The table below lists the maximum gap near the Fermi level, distance to the site's neighbours and change in volume per atom of 12 point defects in crystals that contain selenium, all calculated with PBEsol in the unnamed code.

```json
[
  {"crystal": "Ag2SeO4", "crystal structure": "Fddd", "defect": "Li-doped, cell of 28 atoms", "max. gap near the Fermi level (eV)": 0.41, "mean distance to neighbours (Å)": 2.4180, "change in volume (%)": -1.97},
  {"crystal": "Cd4TeSe2S", "crystal structure": "Pm", "defect": "12.5% As, +2.25% biaxial strain in the (010) plane", "max. gap near the Fermi level (eV)": 0.25, "mean distance to neighbours (Å)": 2.5745, "change in volume (%)": -1.10},
  {"crystal": "MgZn4Te2Se3", "crystal structure": "Cm", "defect": "16.7% As", "max. gap near the Fermi level (eV)": 1.13, "mean distance to neighbours (Å)": 2.3930, "change in volume (%)": -0.38},
  {"crystal": "Ge4Sn2Te3Se3", "crystal structure": "Cm", "defect": "Bi-doped, cell of 36 atoms", "max. gap near the Fermi level (eV)": 0.20, "mean distance to neighbours (Å)": 3.0567, "change in volume (%)": 0.08},
  {"crystal": "Pb6Te2Se3S", "crystal structure": "C2/m", "defect": "16.7% Cl", "max. gap near the Fermi level (eV)": 0.24, "mean distance to neighbours (Å)": 3.1645, "change in volume (%)": 0.24},
  {"crystal": "Mg6Se5S", "crystal structure": "C2/m", "defect": "P-doped, cell of 48 atoms", "max. gap near the Fermi level (eV)": 1.65, "mean distance to neighbours (Å)": 2.6193, "change in volume (%)": 0.32},
  {"crystal": "Ga2TeSe2", "crystal structure": "I4_1md", "defect": "Sn-doped, cell of 40 atoms", "max. gap near the Fermi level (eV)": 0.62, "mean distance to neighbours (Å)": 2.7902, "change in volume (%)": 0.83},
  {"crystal": "Mg2ZnSe2S", "crystal structure": "Cmc2_1", "defect": "Cd-doped, cell of 48 atoms", "max. gap near the Fermi level (eV)": 2.31, "mean distance to neighbours (Å)": 2.5574, "change in volume (%)": 1.01},
  {"crystal": "ZnCu2SiSe4", "crystal structure": "Pmn2_1", "defect": "25% Cd", "max. gap near the Fermi level (eV)": 0.45, "mean distance to neighbours (Å)": 2.6211, "change in volume (%)": 1.45},
  {"crystal": "K3NaSe2O8", "crystal structure": "P-3m1", "defect": "Nb-doped, cell of 42 atoms", "max. gap near the Fermi level (eV)": 3.69, "mean distance to neighbours (Å)": 1.8445, "change in volume (%)": 2.15},
  {"crystal": "NaCrSe2", "crystal structure": "R-3m", "defect": "I-doped, cell of 28 atoms", "max. gap near the Fermi level (eV)": 0.61, "mean distance to neighbours (Å)": 2.8190, "change in volume (%)": 2.59},
  {"crystal": "ZnCd3SeS3", "crystal structure": "Ima2", "defect": "In-doped, cell of 32 atoms", "max. gap near the Fermi level (eV)": 0.73, "mean distance to neighbours (Å)": 2.5692, "change in volume (%)": 2.62}
]
```

In most cases, a crystal with a larger distance to the site's neighbours than another has a smaller maximum gap near the Fermi level. Not every pair follows this pattern. Although P-doped Mg6Se5S has a larger distance to the site's neighbours than Li-doped Ag2SeO4, 2.6193 Å versus 2.4180 Å, its maximum gap near the Fermi level of 1.65 eV is larger than that of Li-doped Ag2SeO4, which is 0.41 eV.